Basal-plane lattice thermal conductivity at 300 K and estimated Vickers hardness of crystals of two elements

Below are 11 crystals of two elements with their basal-plane lattice thermal conductivity at 300 K and estimated Vickers hardness. All values were calculated in VASP 6.6.1 at the PBEsol level.

| crystal | basal-plane lattice thermal conductivity at 300 K (W/(m K)) | estimated Vickers hardness (GPa) |
|---|---|---|
| GaSb (R-3m) | 17.24 | 4.3 |
| InP (wurtzite) | 58.46 | 4.8 |
| Si7Sn (P-4m2) | 42.25 | 8.1 |
| Si7Sn (I-42m) | 35.52 | 8.2 |
| Si3Ge (P3m1) | 70.32 | 8.9 |
| Si2Ge (I4_1/amd) | 64.71 | 8.9 |
| Si2Ge (I-4m2) | 70.06 | 8.9 |
| Si11Ge (P3m1) | 70.93 | 9.0 |
| Si3Ge (R3m) | 73.03 | 9.0 |
| Si9Ge (I-4) | 44.84 | 9.2 |
| AlN (P4_2/mnm) | 185.10 | 14.6 |

The estimated Vickers hardness broadly follows the basal-plane lattice thermal conductivity at 300 K: a higher basal-plane lattice thermal conductivity at 300 K usually comes with a higher estimated Vickers hardness. The trend fails for Si3Ge (P3m1) and Si9Ge. Although the basal-plane lattice thermal conductivity at 300 K of Si3Ge (P3m1) is higher (70.32 W/(m K), against 44.84 W/(m K)), its estimated Vickers hardness is lower, at 8.9 GPa against 9.2 GPa. Range of estimated Vickers hardness: from 4.3 GPa for GaSb up to 14.6 GPa for AlN.